## Minimum direct gap, mean nearest-neighbour distance and effective hole mass across a set of crystals of three elements

For this exercise we calculated the minimum direct gap, mean nearest-neighbour distance and effective hole mass of 14 crystals of three elements with r2SCAN+D4, using VASP, and collected the results in the table.

| crystal | minimum direct gap (eV) | mean nearest-neighbour distance (Å) | hole mass (mₑ) |
|---|---|---|---|
| LiAsO3 (R-3) | 4.9 | 1.85 | 2.8 |
| LiBiO3 (R-3) | 1.9 | 2.09 | 2.6 |
| BaClF (P4/nmm) | 5.9 | 2.83 | 1.6 |
| BiBrO (P4/nmm) | 2.8 | 2.61 | 1.0 |
| SbSeI (Pnma) | 1.7 | 2.79 | 0.9 |
| BiSCl (Pnma) | 2.3 | 2.71 | 0.8 |
| BiTeI (P6_3mc) | 1.6 | 3.12 | 0.8 |
| MgZn3S4 (P3m1) | 2.9 | 2.34 | 0.5 |
| Al4PN3 (Cm) | 0.9 | 1.95 | 0.4 |
| Sb2TeSe2 (R-3m) | 0.6 | 2.88 | 0.3 |
| Al4As3P (Amm2) | 1.7 | 2.41 | 0.3 |
| Al2SbAs (P3m1) | 0.8 | 2.51 | 0.3 |
| Al4SbAs3 (Amm2) | 1.1 | 2.48 | 0.3 |
| MgSiSb2 (Pna2_1) | 1.3 | 2.63 | 0.2 |

The effective hole mass ranges from 0.2 mₑ for MgSiSb2 to 2.8 mₑ for LiAsO3. Compare the minimum direct gap with the effective hole mass: where one is larger, the other is usually larger too. Compare MgZn3S4 with LiBiO3. Although MgZn3S4 has the larger minimum direct gap of the two (2.9 eV against 1.9 eV), its effective hole mass of 0.5 mₑ is smaller than the 2.6 mₑ of LiBiO3. Another case that goes against the trend involves Al4As3P and Al4PN3. Although the minimum direct gap of Al4As3P (1.7 eV) is larger than that of Al4PN3 (0.9 eV), the effective hole mass of Al4As3P (0.3 mₑ) is smaller than that of Al4PN3 (0.4 mₑ). The 3 crystals that contain oxygen have a mean effective hole mass of 2.1 mₑ, the others one of 0.6 mₑ.